Calculations with SevenNet-0 in SevenNet provided the longitudinal speed of sound, volume per atom and transverse speed of sound of 12 crystals of space group P2, which are summarized in the table below.

```
crystal	longitudinal speed of sound (km/s)	volume per atom (Å³)	transverse speed of sound (km/s)
HfSiSn2O8	6.610	11.2	3.4
Sc2TaNbO8	6.597	12.0	3.3
Zr3HfO8	6.134	12.8	3.2
HfTiNb2Si8	6.204	15.1	3.1
SiSn2PbO8	6.016	11.6	2.9
LuScNb2O8	5.962	12.4	2.9
YScNb2O8	6.098	12.7	2.9
LuScTaNbO8	5.702	12.4	2.8
YScTa2O8	5.621	12.6	2.8
ZrHfTiGeO8	6.336	12.9	2.6
Zr2HfSi3O12	4.747	16.5	2.6
AlGaCdS4	4.256	23.5	2.4
```

At the upper end of the transverse speed of sound column stands HfSiSn2O8 with 3.4 km/s. At the lower end stands AlGaCdS4 with 2.4 km/s. There is a general tendency for the transverse speed of sound to be higher in crystals whose longitudinal speed of sound is higher. Against this trend, ZrHfTiGeO8 has a higher longitudinal speed of sound than LuScNb2O8 (6.336 km/s versus 5.962 km/s), and still the transverse speed of sound of ZrHfTiGeO8 is lower: 2.6 km/s against 2.9 km/s.